Mean nearest-neighbour distance, density and minimum direct gap for crystals of two elements

Covered here: 9 crystals of two elements, each with its mean nearest-neighbour distance, density and minimum direct gap as calculated by revTPSS in VASP 6.6.1.

| crystal | mean nearest-neighbour distance (Å) | density (g/cm³) | minimum direct gap (eV) |
|---|---|---|---|
| CaO (rock salt) | 2.41 | 3.31 | 4.09 |
| ZnO (rock salt) | 2.14 | 6.88 | 2.12 |
| TlI (Cmcm) | 3.37 | 7.07 | 2.11 |
| Ge3N4 (I-43d) | 1.87 | 5.59 | 1.61 |
| CdTe (zinc blende) | 2.84 | 5.66 | 0.89 |
| SiGe (P6_3mc) | 2.40 | 3.89 | 0.70 |
| WSe3 (P4/ncc) | 2.35 | 5.80 | 0.57 |
| PtS (P4_2/mmc) | 2.32 | 10.16 | 0.54 |
| SiGe4 (I-4m2) | 2.44 | 4.70 | 0.32 |

Here, minimum direct gap and density show no consistent connection. Among all entries, PtS shows the highest density (10.16 g/cm³) and CaO the lowest (3.31 g/cm³).